## Calculated maximum zone-centre phonon frequency without LO shift and elastic constant C44 of crystals that contain oxygen

Using the unnamed code with PBEsol, we computed maximum zone-centre phonon frequency without LO shift and elastic constant C44 for 11 crystals that contain oxygen. The values follow.

| crystal | max. phonon at Γ, no LO shift (cm⁻¹) | C44 (GPa) |
|---|---|---|
| SiO2 (rutile) | 924.5 | 239 |
| Ba2AlRuO6 (Fm-3m) | 722.4 | 124 |
| HfTiCO (P4/mmm) | 582.3 | 113 |
| Al3GaO6 (R-3) | 716.2 | 86 |
| Be4Se3O (P-43m) | 645.9 | 82 |
| Y2GaInO6 (R3) | 609.0 | 62 |
| Li6BrClO2 (P4/mmm) | 561.8 | 47 |
| MnCoC2O6 (R-3) | 1369.8 | 43 |
| TiSnPb2O6 (P4mm) | 749.1 | 38 |
| Ag6TeO6 (R-3) | 594.7 | 24 |
| SnO2 (P3_221) | 760.2 | 1 |

Of all entries, MnCoC2O6 has the highest maximum zone-centre phonon frequency without LO shift, at 1369.8 cm⁻¹, and Li6BrClO2 the lowest, at 561.8 cm⁻¹. No clear link between the elastic constant C44 and the maximum zone-centre phonon frequency without LO shift appears here.